## Numerical experiment: maximum atomic spin moments of crystals that contain fluorine

In this experiment 8 crystals that contain fluorine were calculated with r2SCAN in VASP 6.6.1, and their maximum atomic spin moments are set out below. The structures used here come from an earlier relaxation carried out with PBE+U. Mean atomic masses were obtained from the formulae rather than computed.

| crystal | structure | max. spin moment of an atom (μB) | mean atomic mass (u) |
|---|---|---|---|
| RbKFe2F8 | Pmmn | 4.2 | 32 |
| Cs2InFeF6 | Fm-3m | 4.2 | 55 |
| NaMnPbF6 | P321 | 3.8 | 44 |
| Li2ZrFeF8 | I-4 | 3.7 | 26 |
| K3Co2NiF9 | R-3m | 2.7 | 31 |
| Cs2V3CuF12 | C2/m | 2.1 | 39 |
| LiVPbF6 | P-31c | 1.9 | 42 |
| InNi3F7 | Imma | 1.8 | 39 |

For the 3 crystals that contain iron, the mean maximum atomic spin moment comes to 4.0 μB. The remaining crystals average 2.5 μB. Ordering the crystals by maximum atomic spin moment does not bring the mean atomic mass into any recognisable order.